For 8 films with (111) faces that contain indium, the density of states near the Fermi level and work function listed here were obtained from calculations with PBE, carried out in GPAW 26.7.0.

| crystal | crystal structure | film | DOS within 0.2 eV of the Fermi level (states/eV per atom) | work function (eV) |
|---|---|---|---|---|
| In2Cd3Ag3(111) | – | 10 Å, Cd at the surface | 0.3 | 3.933 |
| Mg4In2Sn3(111) | – | 12 Å, In at the surface | 0.4 | 3.981 |
| Al3In2(111) | – | 12 Å, In at the surface | 0.5 | 3.602 |
| InAg3(111) | Cu3Au type | 7.3 Å | 0.5 | 4.383 |
| In2Pt(111) | antifluorite | 14.9 Å | 0.5 | 4.078 |
| Li3In2Ag3(111) | – | 10 Å, Li at the surface | 0.6 | 3.630 |
| InMo6(111) | – | 13 Å, In at the surface | 0.9 | 4.387 |
| La3In(111) | Cu3Au type | 14.7 Å | 1.4 | 3.032 |

Of the crystals in the table, La3In(111) has the highest density of states near the Fermi level, at 1.4 states/eV per atom, and In2Cd3Ag3(111) the lowest, at 0.3 states/eV per atom. Comparison of the density of states near the Fermi level with the work function reveals no consistent tendency in either direction.